### Crystals with the fcc structure: density and volume per atom

Listed: density and volume per atom of 9 crystals with the fcc structure, computed with SevenNet-0 in SevenNet.

```json
[
  {"crystal": "Ta", "density (g/cm³)": 15.993, "volume per atom (Å³)": 18.79},
  {"crystal": "Bi", "density (g/cm³)": 10.981, "volume per atom (Å³)": 31.60},
  {"crystal": "Pb", "density (g/cm³)": 10.759, "volume per atom (Å³)": 31.98},
  {"crystal": "Sb", "density (g/cm³)": 7.338, "volume per atom (Å³)": 27.55},
  {"crystal": "Cr", "density (g/cm³)": 7.254, "volume per atom (Å³)": 11.90},
  {"crystal": "Zr", "density (g/cm³)": 6.452, "volume per atom (Å³)": 23.48},
  {"crystal": "Ga", "density (g/cm³)": 6.126, "volume per atom (Å³)": 18.90},
  {"crystal": "Ti", "density (g/cm³)": 4.568, "volume per atom (Å³)": 17.40},
  {"crystal": "Sr", "density (g/cm³)": 2.651, "volume per atom (Å³)": 54.88}
]
```

The largest volume per atom is found for Sr (54.88 Å³), the smallest for Cr (11.90 Å³). In this table, the density does not follow the volume per atom in any clear way. Relation used: density equals mean atomic mass divided by volume per atom. The factor 1.6605 converts u/Å³ to g/cm³. A close match in volume per atom is found for Ta and Ga, at 18.79 Å³ and 18.90 Å³. In density they are clearly apart, at 15.993 g/cm³ and 6.126 g/cm³.